### Calculated values of minimum direct gap, density and mean nearest-neighbour distance across crystals that contain titanium

Below we give the minimum direct gap, density and mean nearest-neighbour distance for 10 crystals that contain titanium, as calculated with revPBE in SIESTA. The mean atomic mass does not come from the calculations but follows directly from the formula.

| crystal | minimum direct gap (eV) | density (g/cm³) | mean nearest-neighbour distance (Å) | mean atomic mass (u) |
|---|---|---|---|---|
| ZrHfTiPb3O9 (P3m1) | 2.84 | 8.4 | 2.12 | 72 |
| HfTiO4 (I4_1/a) | 3.26 | 7.3 | 1.91 | 48 |
| Ba2HfTiO6 (P4/mmm) | 2.32 | 7.0 | 2.21 | 60 |
| Sr3Hf2TiO9 (P-3m1) | 2.81 | 6.5 | 2.20 | 54 |
| Ba2TiSnO6 (P4/mmm) | 2.23 | 6.3 | 2.21 | 54 |
| Ba2ZrTiO6 (P4/mmm) | 2.24 | 5.9 | 2.21 | 51 |
| SrTiO3 (I4/mcm) | 1.78 | 4.9 | 2.14 | 37 |
| SrCaTi2O6 (P4/mmm) | 2.04 | 4.3 | 2.12 | 32 |
| TiSi3O8 (R3m) | 4.23 | 1.9 | 1.65 | 22 |
| TiO2 (C222_1) | 3.22 | 1.8 | 1.82 | 27 |

A higher mean atomic mass mostly goes with a higher density in this set. Ba2TiSnO6 and HfTiO4 illustrate a departure: the mean atomic mass is 54 u for Ba2TiSnO6 and 48 u for HfTiO4, but the density of Ba2TiSnO6 (6.3 g/cm³) is lower than that of HfTiO4 (7.3 g/cm³). The volume per atom of Ba2TiSnO6 is 14.174 Å³, compared with 11.067 Å³ for HfTiO4. This larger volume outweighs the heavier atoms of Ba2TiSnO6 and makes it less dense than HfTiO4, as density equals mean atomic mass over volume per atom.